For 7 crystals of three elements, the effective electron mass and band gap were computed with revPBE in ABINIT 10.8.3, and the results appear in the table. Before these calculations, the crystal structures had been relaxed with PBE. The average atomic mass came from the formula alone, not from the calculations.

```
crystal         electron mass (mₑ)  mean atomic mass (u)  band gap (eV)
MgZn3O4 (Pmm2)               0.225                    36            1.4
Si4SnC5 (R3m)                0.390                    29            1.1
HfSnO4 (P-4m2)               0.291                    60            1.9
MgSnN2 (P-4m2)               0.118                    43            0.8
LiIO4 (I4_1/a)               0.716                    33            2.2
HfGeO4 (P-4m2)               0.260                    53            1.1
InBN2 (R3m)                  0.165                    38            0.9
```

Crystals with a larger effective electron mass mostly had a larger band gap as well. Not every pair followed this tendency. Si4SnC5 had the larger effective electron mass (0.390 mₑ against 0.225 mₑ for MgZn3O4), yet its band gap was smaller: 1.1 eV against 1.4 eV. At one end of the range was LiIO4, with an effective electron mass of 0.716 mₑ. At the other was MgSnN2, with 0.118 mₑ.